The following table summarises longitudinal speed of sound, mean nearest-neighbour distance, bulk modulus and Poisson's ratio for 10 crystals that contain niobium. The values were computed in UPET 0.3.1 at the PET-OMAD-S level.

| crystal | structure | longitudinal speed of sound (km/s) | mean nearest-neighbour distance (Å) | bulk modulus (GPa) | Poisson's ratio |
|---|---|---|---|---|---|
| NbV4Si3 | I4/mcm | 7.391 | 2.442 | 185.1 | 0.2654 |
| NbC | rock salt | 7.492 | 2.226 | 264.7 | 0.2836 |
| Ta2Nb3VC6 | C2/m | 7.048 | 2.164 | 286.0 | 0.2716 |
| NbAl2C3 | Immm | 8.648 | 2.150 | 218.9 | 0.2751 |
| Nb2W3 | Fmmm | 4.683 | 2.734 | 223.9 | 0.3442 |
| HfNbSiC | R3m | 5.240 | 2.338 | 168.4 | 0.3475 |
| NbW | CsCl type | 4.647 | 2.780 | 216.4 | 0.3678 |
| ZrNb2MoN4 | P-3m1 | 7.863 | 2.207 | 292.1 | 0.2632 |
| TiNbIr6 | P-6m2 | 5.377 | 2.707 | 319.4 | 0.2782 |
| HfNb2MoAs4 | Pmm2 | 5.458 | 2.601 | 153.2 | 0.2554 |

Crystals with a higher longitudinal speed of sound tend to have a smaller mean nearest-neighbour distance, though not without exceptions. One departure from this is found for NbC compared with Ta2Nb3VC6. The longitudinal speed of sound is higher for NbC (7.492 km/s against 7.048 km/s), but the mean nearest-neighbour distance is larger (2.226 Å against 2.164 Å). For NbW, a mean nearest-neighbour distance of 2.780 Å is obtained, the largest in the table. The smallest, 2.150 Å, is obtained for NbAl2C3.